## Crystals of four elements compared by density and mean nearest-neighbour distance

For 9 crystals of four elements we calculated density and mean nearest-neighbour distance with PET-OMat-S, using UPET, and collected the results in the table. Mean atomic masses are listed for reference. They follow from the formula alone.

```
crystal             density (g/cm³)  mean nearest-neighbour distance (Å)  mean atomic mass (u)
MnAlInCu (P4mm)               7.128                               2.6503                    65
Hf2Ti2AlN3 (P-3m1)            8.568                               2.2610                    65
K4HgAsP (R3m)                 2.896                               2.9737                    66
Al2Ni2CuPt (P-4m2)            7.670                               2.4383                    72
HfTiPb2O6 (P4mm)              8.801                               2.0592                    74
La3Ta2N3O4 (I-4m2)            8.533                               2.1842                    74
Al7NiPt2Ru4 (P4mm)            9.067                               2.5729                    74
Hf3Mo3CN5 (P3m1)             11.364                               2.1936                    75
GaIn3SbAs3 (Pm)               5.295                               2.6305                    95
```

- The mean nearest-neighbour distance and the density tend to move in opposite directions: a larger mean nearest-neighbour distance usually comes with a lower density.
- Compare Al7NiPt2Ru4 with La3Ta2N3O4. With 2.5729 Å, Al7NiPt2Ru4 has a larger mean nearest-neighbour distance than La3Ta2N3O4 (2.1842 Å), and still its density of 9.067 g/cm³ is higher than that of La3Ta2N3O4, which is 8.533 g/cm³.
- The mean nearest-neighbour distance ranges from 2.0592 Å for HfTiPb2O6 up to 2.9737 Å for K4HgAsP.